**Change in volume per atom and density of states near the Fermi level of point defects in crystals that contain copper**

This table gives calculated values of change in volume per atom and density of states near the Fermi level for 10 point defects in crystals that contain copper. The calculations were done with r2SCAN+rVV10 in the unnamed code.

\begin{tabular}{lrrrr}
\hline
crystal & crystal structure & defect & change in volume (\%) & DOS within 0.4 eV of the Fermi level (states/eV per atom) \\
\hline
Al3Cu2 & P-3m1 & Ni-doped, cell of 30 atoms & -0.6 & 0.23 \\
MgCu2O3 & Pmmn & 8.33\% F & 1.9 & 0.38 \\
CuPd2Sn & P4/mmm & 12.5\% Pb & 0.7 & 0.39 \\
Cu3Au & Cu3Au type & Ag-doped, cell of 32 atoms & 1.4 & 0.28 \\
CuSn & NiAs type & Ni-doped, cell of 32 atoms & -0.7 & 0.28 \\
V3Cu2 & I4/mmm & Pd-doped, cell of 25 atoms & 1.1 & 0.74 \\
CuRh2Si & Heusler & Zn-doped, cell of 32 atoms & 0.3 & 0.35 \\
Al8NiCuMo2 & P4/mmm & Si-doped, cell of 24 atoms & -0.9 & 0.18 \\
SrCuO2 & P4/mmm & N-doped, cell of 32 atoms & 0.5 & 0.30 \\
Cu & fcc & 12.5\% V & 5.2 & 0.48 \\
\hline
\end{tabular}

The highest density of states near the Fermi level in this table is that of Pd-doped V3Cu2, 0.74 states/eV per atom, while the lowest is that of Si-doped Al8NiCuMo2, 0.18 states/eV per atom. There is a tendency here: the higher the density of states near the Fermi level, the larger the change in volume per atom. It does not hold for every pair. Not every pair follows this. The change in volume per atom of Zn-doped CuRh2Si (0.3 %) is smaller than that of Ag-doped Cu3Au (1.4 %), even though Zn-doped CuRh2Si has a higher density of states near the Fermi level, 0.35 states/eV per atom against 0.28 states/eV per atom.